### Computed defect formation energy and density of states near the Fermi level across point defects in crystals that contain barium

We ran PBEsol calculations in GPAW for 10 point defects in crystals that contain barium. The table gives the resulting defect formation energy and density of states near the Fermi level for each of them.

```
crystal    crystal structure                                      defect  defect formation energy (eV)  DOS within 0.4 eV of the Fermi level (states/eV per atom)
BaSi2                 P6/mmm                Ba vacancy, cell of 35 atoms                           3.0                                                       0.55
BaAl9Fe2              P6/mmm  Al vacancy (2-fold site), cell of 23 atoms                           2.8                                                       0.61
BaNiRuAs2              I-4m2                Ba vacancy, cell of 24 atoms                           2.3                                                       0.66
KBaNa4                 P-6m2          Na-on-K antisite, cell of 36 atoms                           0.1                                                       0.75
BaAg5                 P6/mmm  Ag vacancy (8-fold site), cell of 35 atoms                           0.9                                                       0.42
Ba3Al2Si2               Immm                Si vacancy, cell of 34 atoms                           2.0                                                       0.61
BaAlGe                 P-6m2                Ba vacancy, cell of 23 atoms                           2.9                                                       0.48
BaAl4                 I4/mmm           Al interstitial, cell of 26 atoms                           3.0                                                       0.36
Ba2TiNbO6             P4/mmm  O vacancy (next to 2 Nb), cell of 29 atoms                           6.5                                                       0.32
BaSr4                   R-3m           Sr interstitial, cell of 36 atoms                           1.8                                                       1.35
```

There is a general tendency for a higher defect formation energy to come with a lower density of states near the Fermi level, with some exceptions. Compare the Al vacancy in BaAl9Fe2 with the Ag vacancy in BaAg5: the defect formation energy is higher for the Al vacancy in BaAl9Fe2 (2.8 eV against 0.9 eV), while the density of states near the Fermi level is higher (0.61 states/eV per atom against 0.42 states/eV per atom).